Calculated defect formation energy and maximum shift of a host atom for point defects in crystals that contain hydrogen

Each row gives one of 7 point defects in crystals that contain hydrogen, with the defect formation energy and maximum shift of a host atom calculated with PET-OMat-S in UPET 0.3.1.

```
crystal  crystal structure                                      defect  defect formation energy (eV)  max. shift of a host atom (Å)
LuH2              fluorite                 H vacancy, cell of 23 atoms                          0.21                            0.0
Sr2H3I               P-3m1  H vacancy (12-fold site), cell of 23 atoms                          0.95                            0.1
CsH              CsCl type                 H vacancy, cell of 31 atoms                          0.73                            0.1
AlSnHN2              P-6m2                 H vacancy, cell of 29 atoms                          0.41                            0.2
CaMgH4              P2_1/m   H vacancy (site 3 of 4), cell of 23 atoms                          1.39                            0.2
Li4RhH4               I4/m           Li interstitial, cell of 37 atoms                          1.66                            0.4
RbGaSbH               P3m1           Rb interstitial, cell of 37 atoms                          1.41                            0.6
```

The maximum shift of a host atom ranges from 0.0 Å for the H vacancy in LuH2 to 0.6 Å for the Rb interstitial in RbGaSbH. Where the maximum shift of a host atom is larger, the defect formation energy is usually higher as well. The H vacancy in AlSnHN2 runs against this: its maximum shift of a host atom is larger than that of the H vacancy in Sr2H3I (0.2 Å against 0.1 Å), yet its defect formation energy is lower (0.41 eV against 0.95 eV).

All defects are treated as neutral. Their energies refer to atoms exchanged with the pure elements.